**Calculated minimum direct gaps for crystals that contain oxygen**

For 16 crystals that contain oxygen, the minimum direct gaps were calculated with WC using GPAW 26.7.0, and the results are given below. Before these calculations, the structures had been relaxed with PBE. Mean atomic masses were taken from the formulas and did not come from the calculations.

```
crystal           mean atomic mass (u)  minimum direct gap (eV)
CdSn5O6 (Cm)                        67                      1.3
TiZnBi2O6 (P4mm)                    63                      2.2
LuScO3 (C2/m)                       54                      3.8
W3MoO12 (Pmm2)                      52                      0.3
SnO2 (P3_221)                       50                      1.9
LuVO4 (P2_1)                        48                      1.8
ScInCu2O4 (P2/m)                    44                      1.3
ZnO (wurtzite)                      41                      0.6
RbLiNb2O6 (R3)                      37                      4.0
ZrSiO4 (Pmc2_1)                     31                      4.7
ZrSiO4 (C2)                         31                      5.1
Si3SnO8 (C2/m)                      28                      3.0
KScTi2O6 (Pmm2)                     28                      3.1
ScAlO3 (C2/m)                       24                      4.0
Li3AsO4 (Pmn2_1)                    20                      4.2
SiCO4 (F222)                        17                      6.3
```

As a tendency, the mean atomic mass was lower for crystals with a larger minimum direct gap. One exception was TiZnBi2O6: its minimum direct gap was larger than that of ZnO (2.2 eV against 0.6 eV), yet its mean atomic mass was higher (63 u against 41 u). A further case was recorded for LuScO3 and ScInCu2O4: although the minimum direct gap of LuScO3 (3.8 eV) was larger than that of ScInCu2O4 (1.3 eV), the mean atomic mass of LuScO3 (54 u) was higher than that of ScInCu2O4 (44 u).